Computed values: volume per atom, minimum optical phonon frequency and bulk modulus of crystals that contain carbon

The table lists the volume per atom, minimum optical phonon frequency and bulk modulus of 9 crystals that contain carbon. All values were calculated with PET-OMAD-S in UPET 0.3.1.

```
crystal           volume per atom (Å³)  min. optical phonon at Γ (cm⁻¹)  bulk modulus (GPa)
TaSi2Ge2C (Cm)                   16.85                             62.5                 114
HfTaWC3 (I4mm)                   11.07                             85.9                 295
Si9GeC2 (Pm)                     16.24                             90.7                 108
HfTa2NbC4 (Pmm2)                 11.24                             91.9                 280
Nb4PC2S (P-6m2)                  13.37                            100.0                 203
Hf4C3N (Cmmm)                    12.03                            118.4                 240
ZrHf2C3 (Immm)                   12.41                            134.4                 224
NbMo2CN2 (P-6m2)                 10.22                            162.5                 327
Ti5NbC3 (P31m)                   13.09                            214.7                 143
```

The bulk modulus tends to fall as the volume per atom rises. It is mostly lower where the volume per atom is larger. TaSi2Ge2C is an exception. Its volume per atom is larger than that of Si9GeC2, 16.85 Å³ against 16.24 Å³. Yet its bulk modulus is higher, 114 GPa against 108 GPa. For NbMo2CN2, the bulk modulus is 327 GPa. No other crystal here reaches that. At the other end stands Si9GeC2, with 108 GPa. Split the table in two. The 4 crystals that contain hafnium average 260 GPa in bulk modulus. The others average 179 GPa.